Results for crystals of four elements, volume per atom and maximum zone-centre phonon frequency without LO shift

Below are 14 crystals of four elements with their volume per atom and maximum zone-centre phonon frequency without LO shift. The values were calculated with rVV10, using the unnamed code.

```
crystal,structure,volume per atom (Å³),"max. phonon at Γ, no LO shift (cm⁻¹)"
AlGaB2Sb4,Pmm2,26.696,635.58
GaGe2SbTe5,P3m1,29.971,159.92
MnNiBr2Cl2,C2/m,23.647,235.30
Sc2GeTe2Se2,R3m,27.198,248.91
RbKAl2H8,Cmmm,12.133,1788.23
In3GeSbSe7,P3m1,26.461,193.30
SnBiSbS4,R3m,25.889,250.23
ZrHf2Se5S,P3m1,25.346,287.06
AlGaSbAs,P3m1,27.349,336.20
Sn2TeSeS2,P3m1,27.175,283.12
PdPtS4O10,P-1,14.724,988.92
ZrPt3Se4S4,P2/m,21.670,322.89
TaSn2BiO6,Pmm2,16.992,812.44
GeBi2Sb2Se7,P3m1,28.144,187.00
```

In most cases, the crystal with the larger volume per atom has the lower maximum zone-centre phonon frequency without LO shift. Not every pair follows the tendency. AlGaSbAs has a larger volume per atom than MnNiBr2Cl2 (27.349 Å³ against 23.647 Å³), yet its maximum zone-centre phonon frequency without LO shift of 336.20 cm⁻¹ is higher than the 235.30 cm⁻¹ of MnNiBr2Cl2. For the 6 crystals that contain antimony, the volume per atom averages 27.418 Å³. The remaining crystals average 21.111 Å³. The volume per atom is largest for GaGe2SbTe5 (29.971 Å³) and smallest for RbKAl2H8 (12.133 Å³).